## Table of band gaps: crystals of space group Pna2_1

Calculated with revPBE in GPAW, the band gaps of 6 crystals of space group Pna2_1 are collected in the table below. The geometries used here were relaxed with PBEsol in an earlier step. The mean atomic mass comes from the chemical formula, not from the calculations.

```
crystal  mean atomic mass (u)  band gap (eV)
MgSiP2                     29            1.9
LiGaO2                     27            3.5
GaCuO2                     41            0.2
SiO2                       20            6.0
NbAsO4                     39            2.6
ZnGeN2                     42            1.9
```

Where the band gap is larger, the mean atomic mass is usually lower. NbAsO4 and MgSiP2 run against this tendency: NbAsO4 has the larger band gap (2.6 eV against 1.9 eV), yet its mean atomic mass is higher, 39 u against 29 u. The largest band gap in the table belongs to SiO2, at 6.0 eV, and the smallest to GaCuO2, at 0.2 eV.